Below are calculated values of the change in volume per atom and distance to the site's neighbours for 10 point defects in crystals that contain antimony. The method throughout was PBE, run in VASP.

| crystal | crystal structure | defect | change in volume (%) | mean distance to neighbours (Å) |
|---|---|---|---|---|
| KSb2 | C2/m | 25% Sr | -5.2 | 3.8329 |
| ZrCdSb2 | P3m1 | 11.1% Cu | -1.8 | 2.6831 |
| Al4Sb2AsP | Pm | Si-doped, cell of 32 atoms | -1.8 | 2.4554 |
| Al7Sb3As4 | R3m | Se-doped, cell of 42 atoms | -0.7 | 2.5876 |
| Ga8Sb3As2P3 | Pm | Sn-doped, cell of 32 atoms | -0.4 | 2.6391 |
| Ga2SbAs | P3m1 | Si-doped, cell of 36 atoms | 0.0 | 2.5129 |
| Nb2BiSbS4 | P-3m1 | P-doped, cell of 32 atoms | 0.1 | 2.4887 |
| LaPd2Sb2 | P4/nmm | 12.5% Pb | 1.0 | 2.7898 |
| AlInSbP | Pmm2 | Pb-doped, cell of 32 atoms | 1.3 | 2.8541 |
| GaInSbAs | R3m | 25% Sn | 3.0 | 2.7350 |

The distance to the site's neighbours is largest for KSb2 with 25% Sr (3.8329 Å) and smallest for Si-doped Al4Sb2AsP (2.4554 Å). Change in volume per atom and distance to the site's neighbours do not appear to be connected in any clear way across these crystals. Mean distance to the site's neighbours: 2.5860 Å for the 5 crystals that contain arsenic, 2.9297 Å for all the others.